The table below lists the maximum zone-centre phonon frequency without LO shift, elastic constant C44 and elastic constant C12 of 7 crystals that contain gold, calculated at the LDA level with VASP 6.6.1.

```
crystal,structure,"max. phonon at Γ, no LO shift (cm⁻¹)",C44 (GPa),C12 (GPa)
Ba2AgAuBi2,P-6m2,138,25.2,51.34
Li3Au,Fm-3m,392,31.3,41.56
In2Ni3Au,P6/mmm,257,42.5,138.23
Al2AuPd,Heusler,267,69.2,158.43
InAgAuPd,F-43m,163,72.8,161.38
Mn2AuPd,Heusler,203,89.8,162.83
AgAuPd2,Heusler,192,106.4,188.16
```

In general, a higher elastic constant C44 goes along with a higher elastic constant C12 in this set. This trend does not hold for every pair, however. Of Li3Au and Ba2AgAuBi2, Li3Au has the higher elastic constant C44 (31.3 GPa against 25.2 GPa), yet its elastic constant C12 (41.56 GPa) is lower than that of Ba2AgAuBi2 (51.34 GPa). The highest elastic constant C44 in the table is found for AgAuPd2, at 106.4 GPa, and the lowest for Ba2AgAuBi2, at 25.2 GPa.